Computed distance to the site's neighbours and change in volume per atom of point defects in crystals that contain oxygen

We calculate the distance to the site's neighbours and change in volume per atom of 12 point defects in crystals that contain oxygen with r2SCAN in the unnamed plane-wave code and collect the values in the table below.

| crystal | crystal structure | defect | mean distance to neighbours (Å) | change in volume (%) |
|---|---|---|---|---|
| SiO2 | Ibam | 4.17% Se | 2.22 | 7.41 |
| ZnCdO2 | Pmm2 | 25% In, +1% biaxial strain in the (100) plane | 2.13 | 0.59 |
| MgO | rock salt | 12.5% Au | 2.28 | 7.55 |
| Pt2Bi2O7 | Fd-3m | Cr-doped, cell of 44 atoms | 1.99 | -1.01 |
| IrO2 | rutile | 6.25% C | 1.92 | 0.86 |
| Mg2SiO4 | Cmc2_1 | Sb-doped, cell of 42 atoms | 2.09 | 5.24 |
| In2Ge2O7 | C2/m | Bi-doped, cell of 33 atoms | 2.08 | 2.15 |
| LaTiO3 | Pnma | Zr-doped, cell of 40 atoms | 2.08 | 2.10 |
| NbVO5 | Cm | Sn-doped, cell of 28 atoms | 2.04 | -0.51 |
| In2CO | R3m | P-doped, cell of 28 atoms | 2.50 | 3.14 |
| GeNi2O4 | spinel | B-doped, cell of 28 atoms | 1.54 | -5.00 |
| WO3 | P4/ncc | Lu-doped, cell of 32 atoms | 2.11 | 7.44 |

P-doped In2CO has the largest distance to the site's neighbours in the table, 2.50 Å, and B-doped GeNi2O4 the smallest, 1.54 Å. Crystals with a larger distance to the site's neighbours mostly have a larger change in volume per atom as well. ZnCdO2 with 25% In breaks the pattern relative to Bi-doped In2Ge2O7. Its distance to the site's neighbours is larger (2.13 Å against 2.08 Å), and still its change in volume per atom is smaller (0.59 % against 2.15 %). The distance to the site's neighbours barely separates Bi-doped In2Ge2O7 (2.08 Å) from Lu-doped WO3 (2.11 Å), while the change in volume per atom does: 2.15 % against 7.44 %.